## Results for films with (100) faces: minimum direct gap, ionisation energy and mean nearest-neighbour distance

This section reports minimum direct gap, ionisation energy and mean nearest-neighbour distance of 13 films with (100) faces, computed with PBE in GPAW 26.7.0.

```
crystal          crystal structure    film  minimum direct gap (eV)  ionisation energy (eV)  mean nearest-neighbour distance (Å)
Cs2Se3(100)                 Cmc2_1  16.2 Å                     0.87                    4.39                                 2.88
Sc2GeTe4(100)                I-4m2   8.9 Å                     0.69                    4.76                                 2.81
K2PdAs2(100)                  Cmcm   6.6 Å                     0.48                    1.81                                 2.76
Na3AsSe4(100)              P-42_1c  11.1 Å                     0.93                    5.56                                 2.60
CuAgAs2Te2(100)             Pmn2_1   6.5 Å                     0.79                    4.68                                 2.53
Al2GaSbAs2(100)              I-4m2   8.4 Å                     1.05                    4.91                                 2.51
ZnCd2Se3(100)                I-4m2   4.3 Å                     1.92                    5.70                                 2.51
Zn2CdSeS2(100)                Imm2   6.0 Å                     1.86                    5.80                                 2.38
LiBeAs(100)                 P4/nmm   5.6 Å                     0.73                    4.24                                 2.36
NaAuO2(100)                   C2/m   6.0 Å                     1.47                    5.68                                 2.14
NbCuO3(100)                   C2/m  10.2 Å                     1.40                    5.49                                 1.88
TiO2(100)                   rutile   9.3 Å                     2.42                    7.68                                 1.86
NbSi2BiO8(100)               I-4m2  10.3 Å                     1.75                    6.56                                 1.74
```

The mean nearest-neighbour distance and the minimum direct gap broadly move in opposite directions: a larger mean nearest-neighbour distance usually comes with a smaller minimum direct gap. The tendency does not hold for ZnCd2Se3(100) compared with NbCuO3(100). With a larger mean nearest-neighbour distance (2.51 Å, against 1.88 Å for NbCuO3(100)), ZnCd2Se3(100) has a larger minimum direct gap, 1.92 eV against 1.40 eV.

A further exception is Na3AsSe4(100). Its mean nearest-neighbour distance is larger than that of LiBeAs(100) (2.60 Å against 2.36 Å), yet its minimum direct gap is larger (0.93 eV against 0.73 eV). The mean nearest-neighbour distance of CuAgAs2Te2(100) (2.53 Å) is close to that of ZnCd2Se3(100) (2.51 Å), while their minimum direct gaps differ markedly: 0.79 eV against 1.92 eV.